For 11 films with (001) faces that contain nickel we ran EAM calculations in LAMMPS. The table shows the resulting mean nearest-neighbour distance and surface energy.

```
crystal	crystal structure	film	mean nearest-neighbour distance (Å)	surface energy (J/m²)
TaNi3(001)	Pmmn	4.5 Å	2.48	2.691
NiCu2(001)	Immm	11.2 Å	2.51	2.489
NiAu(001)	C2/m	4.3 Å	2.57	1.315
Al2CoNi(001)	P2_1	9.1 Å	2.39	2.630
CoNi4(001)	C2/m	15.7 Å	2.47	2.073
NiCu(001)	C2/m	17.0 Å	2.49	1.734
NiCu4(001)	C2/m	16.3 Å	2.52	2.276
CoNiPt(001)	P2/m	19.2 Å	2.51	2.563
FeCo4Ni4(001)	I4/mmm	6.9 Å	2.49	1.943
Ni(001)	fcc	8.8 Å	2.49	1.871
Fe4Ni(001)	I4/mmm	14.2 Å	2.45	1.729
```

TaNi3(001) comes out on top in surface energy, at 2.691 J/m², while NiAu(001) sits at the bottom with 1.315 J/m². Knowing the surface energy of one of these crystals tells you little about its mean nearest-neighbour distance.